**Crystals that contain cobalt: degree of spin polarisation near the Fermi level, maximum atomic spin moment and Fermi velocity**

The rows hold 9 crystals that contain cobalt. Their degree of spin polarisation near the Fermi level, maximum atomic spin moment and Fermi velocity are calculated values, obtained with WC in FLEUR. Before these calculations, each structure was relaxed with PBE. Unlike the other values, mean atomic mass is taken directly from the formula.

```
crystal   structure  degree of spin polarisation (%)  max. spin moment of an atom (μB)  mean Fermi velocity (×10⁵ m/s)  mean atomic mass (u)
Mg2Co     CdI2 type                             47.0                              1.32                            3.34                  35.8
FeCoNi2       F-43m                             69.3                              2.71                            2.17                  58.0
Co3Cu          Cmmm                             71.6                              1.69                            2.64                  60.1
CoCu2Pt        P2/m                             56.4                              1.71                            2.80                  95.3
CoNi2Pt        P2/m                             70.8                              1.80                            2.51                  92.8
Al2CoCu      P4/mmm                              0.5                              0.47                            5.54                  44.1
CoNiPdPt       P4mm                             62.8                              1.98                            3.21                 104.8
Fe2Co          Fmmm                             33.1                              2.54                            3.75                  56.9
CoRu           Cmmm                             20.6                              1.71                            3.33                  80.0
```

No crystal in the table exceeds Co3Cu in degree of spin polarisation near the Fermi level, at 71.6 %. None falls below Al2CoCu, at 0.5 %. Where the degree of spin polarisation near the Fermi level is higher, the Fermi velocity is mostly lower. Co3Cu and FeCoNi2 go against this. Co3Cu has the higher degree of spin polarisation near the Fermi level (71.6 % against 69.3 %) but the higher Fermi velocity (2.64 ×10⁵ m/s against 2.17 ×10⁵ m/s). Of the crystals, 3 contain nickel. Their mean degree of spin polarisation near the Fermi level is 67.6 %, against 38.2 % for the others.